Table of mean nearest-neighbour distance and minimum direct gap for crystals that contain tellurium

I calculated the mean nearest-neighbour distance and minimum direct gap of 19 crystals that contain tellurium with PBEsol, using VASP 6.6.1, and collect the results in the table below. The mean atomic mass column requires no calculation, as it is determined by the formula of each crystal.

| crystal | mean atomic mass (u) | mean nearest-neighbour distance (Å) | minimum direct gap (eV) |
|---|---|---|---|
| Mg7HgTe2S6 (P3m1) | 51.1 | 2.492 | 0.40 |
| Cd3TeO6 (P2_1/c) | 56.1 | 2.033 | 0.60 |
| Mg5TeSe4 (I4/m) | 56.5 | 2.683 | 1.64 |
| Zn3TeS2 (P3m1) | 64.6 | 2.365 | 0.24 |
| Ag2TeO3 (C2/m) | 65.2 | 2.015 | 0.93 |
| Zn2TeSe (P2) | 84.3 | 2.521 | 0.43 |
| Rb2TeBr6 (Fm-3m) | 86.4 | 2.943 | 2.13 |
| Zn3Cd3Te4S2 (Pm) | 92.3 | 2.536 | 0.18 |
| InCu2BTe4 (I-4) | 95.4 | 2.427 | 0.75 |
| Zn5CdTe5Se (P3m1) | 96.4 | 2.602 | 0.41 |
| ZnCd4Te3Se2 (Imm2) | 105.6 | 2.678 | 0.49 |
| AlAuTe2 (I-42d) | 119.8 | 2.660 | 0.24 |
| BaTe (rock salt) | 132.5 | 3.484 | 1.79 |
| Pb2TeS (C2/m) | 143.5 | 2.979 | 0.48 |
| Lu2Te3 (R-3c) | 146.5 | 2.969 | 1.08 |
| Hg2TeSe (P2) | 151.9 | 2.647 | 0.50 |
| Pb2TeSe (Pmc2_1) | 155.2 | 3.001 | 0.37 |
| Pb4Te3S (C2/m) | 155.5 | 3.078 | 0.57 |
| Pb5Te4Se (I4/mmm) | 162.5 | 3.147 | 0.39 |

I find the largest minimum direct gap for Rb2TeBr6 (2.13 eV) and the smallest minimum direct gap for Zn3Cd3Te4S2 (0.18 eV). In this table I find no clear relation between the minimum direct gap and the mean nearest-neighbour distance.